## Point defects in crystals that contain tantalum: distance to the site's neighbours, change in volume per atom and density of states near the Fermi level

Using VASP 6.6.1 with PBEsol, we calculated the distance to the site's neighbours, change in volume per atom and density of states near the Fermi level of 7 point defects in crystals that contain tantalum. The table summarises these values.

```json
[
  {"crystal": "TaSi2", "crystal structure": "P6_222", "defect": "In-doped, cell of 27 atoms", "mean distance to neighbours (Å)": 2.9007, "change in volume (%)": 2.31, "DOS within 0.4 eV of the Fermi level (states/eV per atom)": 0.30},
  {"crystal": "TaNb3C4", "crystal structure": "P-6m2", "defect": "Sb-doped, cell of 32 atoms", "mean distance to neighbours (Å)": 2.1954, "change in volume (%)": 1.25, "DOS within 0.4 eV of the Fermi level (states/eV per atom)": 0.35},
  {"crystal": "TaWN2", "crystal structure": "Pmm2", "defect": "C-doped, cell of 32 atoms", "mean distance to neighbours (Å)": 2.1983, "change in volume (%)": 0.19, "DOS within 0.4 eV of the Fermi level (states/eV per atom)": 0.36},
  {"crystal": "TaFeB", "crystal structure": "P-62m", "defect": "C-doped, cell of 27 atoms", "mean distance to neighbours (Å)": 2.0573, "change in volume (%)": -0.40, "DOS within 0.4 eV of the Fermi level (states/eV per atom)": 0.61},
  {"crystal": "TaNbCo6", "crystal structure": "P4/mmm", "defect": "Mo-doped, cell of 32 atoms", "mean distance to neighbours (Å)": 2.5010, "change in volume (%)": -0.52, "DOS within 0.4 eV of the Fermi level (states/eV per atom)": 1.02},
  {"crystal": "TaSiC2", "crystal structure": "P6_3mc", "defect": "6.25% N", "mean distance to neighbours (Å)": 1.9928, "change in volume (%)": -0.56, "DOS within 0.4 eV of the Fermi level (states/eV per atom)": 0.39},
  {"crystal": "Ta2Si3C5", "crystal structure": "I-4m2", "defect": "20% N", "mean distance to neighbours (Å)": 2.0200, "change in volume (%)": -2.10, "DOS within 0.4 eV of the Fermi level (states/eV per atom)": 0.48}
]
```

The distance to the site's neighbours ranges from 1.9928 Å for TaSiC2 with 6.25% N up to 2.9007 Å for In-doped TaSi2. Crystals with a larger change in volume per atom mostly have a larger distance to the site's neighbours as well, although this is a tendency rather than a strict rule. An exception appears with Sb-doped TaNb3C4 and Mo-doped TaNbCo6. The distance to the site's neighbours of Sb-doped TaNb3C4 is smaller (2.1954 Å, against 2.5010 Å for Mo-doped TaNbCo6), even though Sb-doped TaNb3C4 has the larger change in volume per atom (1.25 %, against -0.52 %). If we separate out the 3 crystals that contain carbon, their distance to the site's neighbours averages 2.0694 Å. For the rest, the average is 2.4143 Å.